### A comparison of density and mean nearest-neighbour distance among crystals that contain arsenic

The following table summarises calculated density and mean nearest-neighbour distance for 10 crystals that contain arsenic, obtained with r2SCAN in GPAW 26.7.0. Unlike the other columns, the mean atomic mass does not come from the calculations. It is fixed by the formula of each crystal.

| crystal | structure | density (g/cm³) | mean atomic mass (u) | mean nearest-neighbour distance (Å) |
|---|---|---|---|---|
| Al2In2SbAs3 | Amm2 | 4.840 | 78.77 | 2.548 |
| In6Sb5As | P3m1 | 5.619 | 114.39 | 2.780 |
| Al3BSb2As2 | Amm2 | 4.310 | 60.64 | 2.378 |
| In2CdGeAs4 | I-42m | 5.539 | 89.30 | 2.520 |
| MgPbAs2 | P3m1 | 5.431 | 95.34 | 2.629 |
| AlInAsN | P3m1 | 5.093 | 57.68 | 2.206 |
| Al3BSb2As2 | Pmm2 | 4.301 | 60.64 | 2.442 |
| GaIn2SbAs2 | I-4m2 | 5.549 | 95.16 | 2.607 |
| Ga3InSb3As | P3m1 | 5.520 | 95.52 | 2.610 |
| TaAs | zinc blende | 8.876 | 127.94 | 2.496 |

Among all entries, the highest density is found for TaAs and the lowest density for Al3BSb2As2 (Pmm2), with values of 8.876 g/cm³ and 4.301 g/cm³ respectively. On the whole, the mean atomic mass follows the density, with crystals of higher density mostly showing a higher mean atomic mass.

A counterexample is provided by In2CdGeAs4, whose density of 5.539 g/cm³ is higher than the 5.431 g/cm³ of MgPbAs2, while its mean atomic mass of 89.30 u is lower than that of MgPbAs2, which is 95.34 u. GaIn2SbAs2 and Ga3InSb3As also go against the tendency. Although the density of GaIn2SbAs2 is higher (5.549 g/cm³ compared with 5.520 g/cm³ for Ga3InSb3As), its mean atomic mass of 95.16 u is lower than the 95.52 u found for Ga3InSb3As. A crystal's density equals the mean mass of its atoms divided by the volume each atom occupies. When mass is given in u and volume in Å³, a factor of 1.6605 converts the quotient to g/cm³. Averaged over the 4 crystals that contain aluminium, the density is 4.636 g/cm³, compared with 6.089 g/cm³ for the others.